### Substitution energy and density of states near the Fermi level computed for a set of point defects in crystals that contain gallium

This table records the substitution energy and density of states near the Fermi level obtained for 12 point defects in crystals that contain gallium. All values were calculated with r2SCAN in VASP 6.6.1.

<table>
<tr><th>crystal</th><th>crystal structure</th><th>defect</th><th>substitution energy (eV)</th><th>DOS within 0.4 eV of the Fermi level (states/eV per atom)</th></tr>
<tr><td>ZnGaAu</td><td>P-62m</td><td>Cu-doped, cell of 27 atoms</td><td>0.236</td><td>0.268</td></tr>
<tr><td>Ti6Ga2C</td><td>P4/mmm</td><td>Ta-doped, cell of 36 atoms</td><td>0.251</td><td>0.921</td></tr>
<tr><td>Ga2InAu2</td><td>P6_3/mmc</td><td>Al-doped, cell of 30 atoms</td><td>−0.050</td><td>0.301</td></tr>
<tr><td>Li8AlGa3Rh4</td><td>P-43m</td><td>Cd-doped, cell of 32 atoms</td><td>1.111</td><td>0.311</td></tr>
<tr><td>GaB5As3P3</td><td>P3m1</td><td>Pb-doped, cell of 36 atoms</td><td>3.456</td><td>0.083</td></tr>
<tr><td>Ba2MgGa7</td><td>P-4m2</td><td>Sn-doped, cell of 40 atoms</td><td>−0.069</td><td>0.265</td></tr>
<tr><td>Al2Ga2AsPN2</td><td>P2</td><td>Si-doped, cell of 32 atoms</td><td>2.298</td><td>0.153</td></tr>
<tr><td>GaMo3</td><td>Pm-3n</td><td>Al-doped, cell of 32 atoms</td><td>−0.313</td><td>0.421</td></tr>
<tr><td>Mg6GaCu</td><td>Amm2</td><td>Li-doped, cell of 32 atoms</td><td>−0.301</td><td>0.306</td></tr>
<tr><td>Sc4GaPt3</td><td>R-3m</td><td>In-doped, cell of 32 atoms</td><td>0.426</td><td>0.565</td></tr>
<tr><td>GaInTe2</td><td>R-3m</td><td>Pb-doped, cell of 52 atoms</td><td>0.061</td><td>0.390</td></tr>
<tr><td>MgGaNi2</td><td>Heusler</td><td>In-doped, cell of 32 atoms</td><td>0.487</td><td>0.561</td></tr>
</table>

The highest density of states near the Fermi level was found for Ta-doped Ti6Ga2C, at 0.921 states/eV per atom. The lowest density of states near the Fermi level belonged to Pb-doped GaB5As3P3, at 0.083 states/eV per atom. No clear relation between substitution energy and density of states near the Fermi level was seen in this table.